Calculated lattice parameter b and maximum zone-centre phonon frequency without LO shift for crystals of space group P2/m

The table below lists the lattice parameter b and maximum zone-centre phonon frequency without LO shift of 11 crystals of space group P2/m, all calculated with r2SCAN in VASP.

| crystal | b (Å) | max. phonon at Γ, no LO shift (cm⁻¹) |
|---|---|---|
| YScIn2N4 | 3.3464 | 607.3 |
| Y2ScGaN4 | 3.2727 | 631.2 |
| ScAl2InN4 | 3.0618 | 680.0 |
| Y2ScInN4 | 3.3661 | 584.6 |
| Y2ScAlN4 | 3.2590 | 655.5 |
| TaW2Mo | 4.5144 | 243.6 |
| Si3Ge | 3.8706 | 503.9 |
| PtSnO4 | 3.2056 | 786.0 |
| Si5Ge | 3.8725 | 511.9 |
| Y2AlInN4 | 3.3375 | 642.1 |
| ScAlIn2N4 | 3.1802 | 658.6 |

PtSnO4 has the highest maximum zone-centre phonon frequency without LO shift in the table at 786.0 cm⁻¹, and TaW2Mo the lowest at 243.6 cm⁻¹. As a rule, though with exceptions, the maximum zone-centre phonon frequency without LO shift is lower where the lattice parameter b is larger. This does not hold for PtSnO4 and ScAl2InN4, though: the lattice parameter b of PtSnO4 is larger (3.2056 Å compared with 3.0618 Å), yet its maximum zone-centre phonon frequency without LO shift is higher than that of ScAl2InN4 (786.0 cm⁻¹ compared with 680.0 cm⁻¹). Down one group: Y2ScAlN4 655.5 cm⁻¹, Y2ScGaN4 631.2 cm⁻¹, Y2ScInN4 584.6 cm⁻¹. The maximum zone-centre phonon frequency without LO shift decreases at each step. The 7 crystals that contain nitrogen have a mean maximum zone-centre phonon frequency without LO shift of 637.0 cm⁻¹, the others one of 511.3 cm⁻¹.